Below are 13 crystals that contain cobalt with their mean nearest-neighbour distance, formation energy and density of states near the Fermi level, as calculated using SIESTA 5.4.2 with WC.

| crystal | structure | mean nearest-neighbour distance (Å) | formation energy (eV/atom) | DOS within 0.2 eV of the Fermi level (states/eV per atom) |
|---|---|---|---|---|
| CoNiSi2 | Pmn2_1 | 2.2688 | -0.5747 | 0.3 |
| Li2CoGeO4 | P2/m | 1.9930 | -1.7483 | 0.4 |
| Al2CoCu | P4/mmm | 2.4874 | -0.3966 | 0.5 |
| La2MnCoO6 | R-3 | 2.0224 | -2.6601 | 0.5 |
| TiAl4CoNi2 | Pm | 2.4166 | -0.3010 | 0.6 |
| Al2CoNi | P2_1 | 2.3854 | -0.5155 | 0.8 |
| MnFeCo3Pd3 | R-3m | 2.6140 | 0.0497 | 0.9 |
| TaCo6W | P-6m2 | 2.4616 | -0.2023 | 0.9 |
| NbCo6W | P-6m2 | 2.4611 | -0.1773 | 1.0 |
| CoCu | R-3m | 2.4658 | 0.1481 | 1.0 |
| FeCo3 | Pmmm | 2.4489 | 0.0233 | 1.0 |
| CoRu3 | Imm2 | 2.5697 | 0.0910 | 1.1 |
| MnFeCo3Ni3 | R-3m | 2.4617 | -0.0207 | 1.1 |

As a general tendency, a higher density of states near the Fermi level goes with a higher formation energy in this table. One exception: NbCo6W has the higher density of states near the Fermi level (1.0 states/eV per atom against 0.9 states/eV per atom for MnFeCo3Pd3), yet its formation energy (-0.1773 eV/atom) is lower than that of MnFeCo3Pd3 (0.0497 eV/atom). Splitting the table, the 3 crystals that contain iron average 1.0 states/eV per atom in density of states near the Fermi level, while the remaining ones average 0.7 states/eV per atom.